The Fermi velocity and density of states near the Fermi level shown in the table for 17 crystals of two elements are not measured but computed, using rSCAN as implemented in VASP 6.6.1. It should be kept in mind that the geometries come from a prior relaxation with r2SCAN. While the other values are calculated, the mean atomic mass simply follows from the chemical formula of each crystal.

```
crystal	structure	mean atomic mass (u)	mean Fermi velocity (×10⁵ m/s)	DOS within 0.2 eV of the Fermi level (states/eV per atom)
HfSi	Cmcm	103.3	5.516	0.24
ZrSi	Cmcm	59.7	5.089	0.27
Ag3Sb	Pmm2	111.3	9.477	0.29
Ag3Bi	Pmm2	133.1	9.844	0.29
MnSb	NiAs type	88.3	5.765	0.41
ZrPt	Cmcm	143.2	4.742	0.41
HfPt	Cmcm	186.8	4.437	0.43
IrO2	fluorite	74.7	4.713	0.45
MnP	NiAs type	43.0	4.378	0.55
ZrNi	Cmcm	75.0	3.498	0.57
NiAg2	Immm	91.5	4.531	0.63
AgW	Pmma	145.9	4.589	0.66
AgMo	Pmma	101.9	4.068	0.78
Co2Ni	CdI2 type	58.9	3.560	0.87
AgPt3	Cu3Au type	173.3	4.373	0.89
Fe2Ni	CdI2 type	56.8	3.213	0.92
NiIr2	CdI2 type	147.7	4.231	1.20
```

Of all the crystals in the table, NiIr2 has the highest density of states near the Fermi level, at 1.20 states/eV per atom, whereas HfSi has the lowest density of states near the Fermi level, at 0.24 states/eV per atom. As a tendency, the crystals whose density of states near the Fermi level is higher show a lower Fermi velocity, even if a few do not fit. Compare AgPt3 with ZrNi: AgPt3 has the higher density of states near the Fermi level, 0.89 states/eV per atom against 0.57 states/eV per atom, while its Fermi velocity of 4.373 ×10⁵ m/s is higher than the 3.498 ×10⁵ m/s of ZrNi. Averaged over the 5 crystals that contain nickel, the density of states near the Fermi level comes to 0.84 states/eV per atom. The remaining crystals give a mean of 0.47 states/eV per atom.